## Crystals of space group I-4 and their volume per atom, formation energy and band gap

This table covers volume per atom, formation energy and band gap for 12 crystals of space group I-4. The numbers come from calculations. They were run in the unnamed plane-wave code with r2SCAN.

| crystal | volume per atom (Å³) | formation energy (eV/atom) | band gap (eV) |
|---|---|---|---|
| HfTiGe2O8 | 9.89 | −2.6294 | 3.0 |
| Zr2HfTiO8 | 11.02 | −3.6302 | 3.9 |
| Mg4ZrGeO8 | 12.94 | −2.7802 | 3.9 |
| BaSrAgSbO6 | 14.03 | −1.9039 | 1.1 |
| CsAs4F13 | 16.94 | −2.4030 | 5.8 |
| ScPO4 | 21.68 | −3.0167 | 5.8 |
| ZnAu2SiSe4 | 23.75 | −0.3037 | 0.3 |
| SiSnPb2P4 | 25.05 | 0.0168 | 0.2 |
| CuAgHgSnSe4 | 26.35 | −0.3151 | 0.0 |
| CaAlGaSe4 | 26.89 | −1.2429 | 3.1 |
| MoSnS4 | 29.02 | −0.4103 | 0.2 |
| LiAl2AgTe4 | 30.39 | −0.6504 | 2.4 |

There is an inverse trend here. Where the formation energy is higher, the band gap is mostly smaller. Not every pair fits. CsAs4F13 has the higher formation energy, −2.4030 eV/atom compared with −3.6302 eV/atom for Zr2HfTiO8. Its band gap, 5.8 eV, is larger than the 3.9 eV of Zr2HfTiO8. The mean band gap is 0.1 eV for the 3 crystals that contain tin. It is 3.3 eV for the remaining ones.

Calculations like these leave one question open. Can each crystal actually be made? They do not say, and some crystals here are only predicted.